## Computed minimum optical phonon frequency, basal-plane Drude plasma energy, Debye temperature and elastic constant C12 for crystals of three elements

Calculations with PBEsol in the unnamed code provided the minimum optical phonon frequency, basal-plane Drude plasma energy, Debye temperature and elastic constant C12 of 12 crystals of three elements, which are listed in the table below.

```
crystal   structure  min. optical phonon at Γ (cm⁻¹)  basal-plane Drude plasma energy (eV)  elastic Debye temperature (K)  C12 (GPa)
BaMgGa       P4/nmm                             67.4                                  3.57                          201.1         13
LaCdGe       P6_3mc                             18.9                                  3.52                          266.2         47
HfNbC           R3m                            159.4                                  4.29                          299.6        118
In2Ni3Sb     P6/mmm                             59.9                                  4.23                          306.3        119
TaVC2         P-3m1                            118.0                                  4.02                          638.1        124
TiAl2Ru3     P4/mmm                            121.1                                  6.22                          505.7        145
TaCo2Cu      P4/mmm                            145.9                                  2.89                          445.8        155
TiTa2Mo3     P4/mmm                             63.2                                  7.69                          287.9        156
ZrTaGe2      P4/mmm                             70.2                                  4.24                          319.6        164
AlNiPt         I4mm                            134.3                                  5.61                          353.9        167
AgRhRu2        P3m1                             64.3                                  7.40                          405.1        189
TiTaC2       P4/mmm                            241.4                                  6.29                          721.3        208
```

The highest basal-plane Drude plasma energy in the table belongs to TiTa2Mo3 (7.69 eV), the lowest to TaCo2Cu (2.89 eV). Crystals with a higher elastic constant C12 tend to have a higher basal-plane Drude plasma energy as well.

The trend does not hold for TaCo2Cu and HfNbC. Although the elastic constant C12 of TaCo2Cu is higher, at 155 GPa compared with 118 GPa, its basal-plane Drude plasma energy is lower: 2.89 eV against 4.29 eV. A mean basal-plane Drude plasma energy of 6.73 eV is found for the 3 crystals that contain titanium, compared with 4.42 eV for the rest. The basal-plane Drude plasma energy of TaCo2Cu is 2.89 eV and that of TiTa2Mo3 is 7.69 eV, a clear difference, even though their elastic constant C12 is nearly equal at 155 GPa and 156 GPa.